# Calculation results for crystals that contain vanadium, degree of spin polarisation near the Fermi level, maximum atomic spin moment and density of states near the Fermi level

This table holds calculated degree of spin polarisation near the Fermi level, maximum atomic spin moment and density of states near the Fermi level for 11 crystals that contain vanadium. The method was rSCAN, run in VASP. The crystal structures were relaxed beforehand with PBEsol. Unlike the other columns, the mean atomic mass is fixed by the formula. It was not calculated.

```
crystal	degree of spin polarisation (%)	max. spin moment of an atom (μB)	mean atomic mass (u)	DOS within 0.2 eV of the Fermi level (states/eV per atom)
VWN2 (P3m1)	59	0.828	65.70	0.6
Nb2VN3 (Immm)	28	1.787	46.46	0.4
VGa3 (Pm-3n)	15	2.466	65.03	0.5
VCo2Sn (Heusler)	100	1.145	71.88	0.8
VW2N3 (Immm)	48	1.885	76.77	0.5
LiLaVAs2 (Pmmm)	21	2.214	69.33	0.5
VSnS4 (Cmmm)	69	1.324	49.65	0.3
Zr2HfVN4 (Pmm2)	16	1.984	58.49	0.3
ZrNbVN3 (Imm2)	26	1.858	46.18	0.4
VPtSi (P6_3/mmc)	41	2.044	91.37	0.6
La2VZnO6 (P4/mmm)	87	1.055	49.01	0.3
```

For VGa3, the maximum atomic spin moment is 2.466 μB. No other crystal here reaches that. At the other end stands VWN2, with 0.828 μB. In most pairs of crystals, the one with the higher degree of spin polarisation near the Fermi level has the smaller maximum atomic spin moment.

VCo2Sn is an exception. Its degree of spin polarisation near the Fermi level is higher than that of VWN2, 100 % against 59 %. Yet its maximum atomic spin moment is larger, 1.145 μB against 0.828 μB. Another counterexample is VW2N3 compared with Nb2VN3. VW2N3 has the higher degree of spin polarisation near the Fermi level (48 % vs. 28 %). Its maximum atomic spin moment is larger (1.885 μB vs. 1.787 μB).